Table of maximum atomic spin moment and substitution energy for point defects in crystals that contain sulfur

For 12 point defects in crystals that contain sulfur I calculated the maximum atomic spin moment and substitution energy with r2SCAN+D3(BJ), running the calculations in VASP. The table lists the results.

| crystal | crystal structure | defect | max. spin moment of an atom (μB) | substitution energy (eV) |
|---|---|---|---|---|
| VWTe2S2 | P-6m2 | In-doped, cell of 24 atoms | 1.261 | 2.600 |
| SnSeS | P2/m | P-doped, cell of 24 atoms | 0.287 | 2.046 |
| TiS2 | CdI2 type | V-doped, cell of 27 atoms | 1.091 | 1.776 |
| TiS3 | P2_1/m | N-doped, cell of 32 atoms | 0.094 | 2.640 |
| WSeS | P-6m2 | Fe-doped, cell of 24 atoms | 2.566 | 2.993 |
| WMoTe2S2 | Cm | Sb-doped, cell of 36 atoms | 0.315 | 4.674 |
| W3MoS8 | Pmm2 | Fe-doped, cell of 24 atoms | 2.438 | 3.064 |
| VSnSe2S2 | P-3m1 | Al-doped, cell of 24 atoms | 1.266 | -1.236 |
| Ga3InS4 | P3m1 | P-doped, cell of 32 atoms | 0.187 | 1.908 |
| SiS2 | Ibam | In-doped, cell of 48 atoms | 0.071 | 2.180 |
| VS2 | P6_3/mmc | Sc-doped, cell of 24 atoms | 1.046 | -0.003 |
| VMoS4 | P-6m2 | Al-doped, cell of 24 atoms | 0.918 | 2.354 |

Of all the crystals here, Sb-doped WMoTe2S2 has the highest substitution energy (4.674 eV) and Al-doped VSnSe2S2 the lowest substitution energy (-1.236 eV). Knowing the maximum atomic spin moment of a crystal in this table tells little about its substitution energy. The maximum atomic spin moment hardly differs between In-doped VWTe2S2 and Al-doped VSnSe2S2, at 1.261 μB and 1.266 μB, yet the substitution energy is 2.600 eV for In-doped VWTe2S2 and -1.236 eV for Al-doped VSnSe2S2.